Exercise: density and mean nearest-neighbour distance across crystals of three elements

In this exercise we work with 7 crystals of three elements, whose density and mean nearest-neighbour distance were computed at the PBEsol level in VASP. Only the mean atomic mass was obtained without calculation, simply from the formula.

| crystal | structure | mean atomic mass (u) | density (g/cm³) | mean nearest-neighbour distance (Å) |
|---|---|---|---|---|
| Ga3As2N | Cc | 62 | 5.70 | 2.13 |
| Lu2BiP | P4/nmm | 147 | 8.96 | 2.69 |
| Pt4SiGe | Cmmm | 147 | 15.37 | 2.48 |
| PdRuMo2 | P4/mmm | 100 | 11.06 | 2.59 |
| In2AsP | Pm | 84 | 5.20 | 2.57 |
| Ga2Si2O7 | C2/c | 28 | 4.18 | 1.66 |
| RbW2O6 | Fm-3m | 61 | 7.76 | 2.03 |

- At the top of the range stands Pt4SiGe, with a density of 15.37 g/cm³. At the bottom stands Ga2Si2O7, with 4.18 g/cm³.
- If the rows are compared pairwise, the one with the higher density usually also has the higher mean atomic mass.
- RbW2O6 runs against this trend. Its density is higher than that of In2AsP (7.76 g/cm³ against 5.20 g/cm³), yet its mean atomic mass is lower (61 u against 84 u).
- The larger volume per atom of In2AsP explains the result: 26.8 Å³, compared with 13.1 Å³ for RbW2O6. Density being mean atomic mass over volume per atom, In2AsP ends up less dense although its atoms are heavier.